**Crystals of space group F-43m: maximum atomic spin moment and Fermi velocity**

Below are 12 crystals of space group F-43m with their maximum atomic spin moment and Fermi velocity. The values come from r2SCAN calculations run in GPAW. The crystal structures were relaxed beforehand with PBE.

\begin{tabular}{lrr}
\hline
crystal & max. spin moment of an atom (μB) & mean Fermi velocity (×10⁵ m/s) \\
\hline
AlCoNiRu & 1.608 & 2.50 \\
FeCoAgPb & 3.115 & 2.77 \\
MnGaPtRu & 3.673 & 2.78 \\
AlFeNiRu & 3.184 & 3.15 \\
MnGaPtOs & 3.613 & 3.42 \\
AlFeNiPt & 3.174 & 3.50 \\
TiAlCoMo & 1.866 & 3.67 \\
AlCoNiIr & 1.681 & 3.82 \\
CoCuRePb & 1.536 & 4.28 \\
AlCoCuIr & 1.526 & 4.35 \\
MnCoCuPb & 3.779 & 4.53 \\
AlCoAgIr & 1.719 & 5.64 \\
\hline
\end{tabular}

MnCoCuPb has the largest maximum atomic spin moment in the table, 3.779 μB. The smallest maximum atomic spin moment belongs to AlCoCuIr, at 1.526 μB. The maximum atomic spin moment and the Fermi velocity show no clear relation in this table. Of the crystals listed, 3 contain manganese. Their mean maximum atomic spin moment is 3.688 μB, while the remaining crystals average 2.157 μB. Whether all of these crystals can be made is not answered by such calculations. Some exist only on paper.